Crystals of two elements: density, formation energy and mean nearest-neighbour distance

This table lists the density, formation energy and mean nearest-neighbour distance of 18 crystals of two elements. The values were calculated with WC in SIESTA. Unlike the other values, the mean atomic mass is not a result of the calculations. It is taken from the formula.

```
crystal     structure  mean atomic mass (u)  density (g/cm³)  formation energy (eV/atom)  mean nearest-neighbour distance (Å)
TiO             P-62m                 31.93              5.2                       −2.79                                2.006
NaS             P-62m                 27.52              2.0                       −0.94                                2.533
TiPt        CsCl type                121.47             13.0                       −0.80                                2.723
SrPb3      Cu3Au type                177.30              9.5                       −0.44                                3.520
Ti3Au           Pm-3n                 85.14              8.8                       −0.40                                2.602
PdS2             Pbca                 56.85              5.3                       −0.38                                2.187
GeS         rock salt                 52.34              4.5                       −0.37                                2.687
SiC            P6_3mc                 20.05              3.2                       −0.26                                1.895
TaSb2            C2/m                141.49             10.4                       −0.13                                2.857
AuSn        NiAs type                157.84             11.4                       −0.13                                2.840
RuB4             Pnnm                 28.86              5.8                       −0.06                                1.814
Ag3Au      Cu3Au type                130.15             12.9                       −0.04                                2.873
NiCu2            Immm                 61.93              9.4                        0.03                                2.478
SiGe         wurtzite                 50.36              3.9                        0.03                                2.409
Cu3Te2           P4mm                 89.17              7.8                        0.06                                2.595
Ti2Ni    antifluorite                 51.48              5.3                        0.08                                2.500
Zn2Sn    antifluorite                 83.16              6.5                        0.30                                2.743
Ta5Ag3           C2/m                153.55             14.6                        0.38                                2.690
```

Of all crystals in the table, Ta5Ag3 has the highest formation energy, at 0.38 eV/atom. TiO has the lowest formation energy, at −2.79 eV/atom. I could not find a clear trend between the density and the formation energy in this table. A mean formation energy of −0.98 eV/atom is found for the 4 crystals that contain titanium. The remaining crystals give a mean of −0.14 eV/atom. The density of TiO (5.2 g/cm³) is almost equal to that of PdS2 (5.3 g/cm³). Yet the formation energy differs clearly, with −2.79 eV/atom for TiO and −0.38 eV/atom for PdS2.